## Crystals of space group P-6m2 that contain selenium and their calculated formation energy, lattice parameter a and density

We calculate the formation energy, lattice parameter a and density of 10 crystals of space group P-6m2 that contain selenium with PBE+D3(BJ), using VASP 6.6.1, and collect the values in the table below. We take the mean atomic mass directly from the formula rather than from the calculations.

<table>
<tr><th>crystal</th><th>formation energy (eV/atom)</th><th>a (Å)</th><th>density (g/cm³)</th><th>mean atomic mass (u)</th></tr>
<tr><td>HgPbSe2</td><td>-0.1097</td><td>4.332</td><td>7.0</td><td>141.4</td></tr>
<tr><td>MgHgSe2</td><td>-0.5540</td><td>4.329</td><td>5.4</td><td>95.7</td></tr>
<tr><td>CdPbSe2</td><td>-0.2524</td><td>4.327</td><td>5.9</td><td>119.4</td></tr>
<tr><td>HgSnSe2</td><td>-0.0921</td><td>4.280</td><td>6.0</td><td>119.3</td></tr>
<tr><td>ZnPbSe2</td><td>-0.3411</td><td>4.059</td><td>5.8</td><td>107.6</td></tr>
<tr><td>NbSn3Se8</td><td>-0.2907</td><td>3.713</td><td>6.4</td><td>90.1</td></tr>
<tr><td>TiReSe4</td><td>-0.5663</td><td>3.397</td><td>7.5</td><td>91.7</td></tr>
<tr><td>VWMo2Se8</td><td>-0.6511</td><td>3.282</td><td>7.5</td><td>88.2</td></tr>
<tr><td>NbW2MoSe4S4</td><td>-0.8144</td><td>3.253</td><td>7.4</td><td>83.4</td></tr>
<tr><td>MoSeS</td><td>-0.8315</td><td>3.210</td><td>6.2</td><td>69.0</td></tr>
</table>

- The lattice parameter a ranges from 3.210 Å for MoSeS to 4.332 Å for HgPbSe2.
- In most cases, a crystal with a larger lattice parameter a also has a higher mean atomic mass.
- Compared with HgSnSe2, MgHgSe2 has a larger lattice parameter a, 4.329 Å against 4.280 Å, but a mean atomic mass that is lower, 95.7 u against 119.3 u.
- The series ZnPbSe2 4.059 Å, CdPbSe2 4.327 Å, HgPbSe2 4.332 Å replaces one element by the next one down its group, and the lattice parameter a increases at every step.
- Splitting the table, we find a mean lattice parameter a of 3.248 Å for the 3 crystals that contain molybdenum and of 4.062 Å for the rest.